# Table of density of states near the Fermi level and density for crystals of space group C2/m

For 7 crystals of space group C2/m the density of states near the Fermi level and density were computed with PBEsol, using SIESTA, and the results are listed below.

```
crystal  DOS within 0.2 eV of the Fermi level (states/eV per atom)  density (g/cm³)
TiTaC2                                                        0.29             10.0
Al5Tl2                                                        0.39              6.2
Ti4CN3                                                        0.36              5.4
Mg2Ge3                                                        0.43              4.6
Al5In2                                                        0.40              4.5
Al5Ga2                                                        0.38              4.0
CaZrAl8                                                       0.49              3.0
```

The density of states near the Fermi level is highest for CaZrAl8, with 0.49 states/eV per atom, and lowest for TiTaC2, with 0.29 states/eV per atom. Crystals with a higher density tend to have a lower density of states near the Fermi level, though this is a tendency rather than a strict rule.

Mg2Ge3 goes against this. Its density is higher than that of Al5Ga2 (4.6 g/cm³ against 4.0 g/cm³), yet its density of states near the Fermi level is higher (0.43 states/eV per atom against 0.38 states/eV per atom). If you take only the 4 crystals that contain aluminium, their mean density of states near the Fermi level is 0.42 states/eV per atom. For the others it is 0.36 states/eV per atom.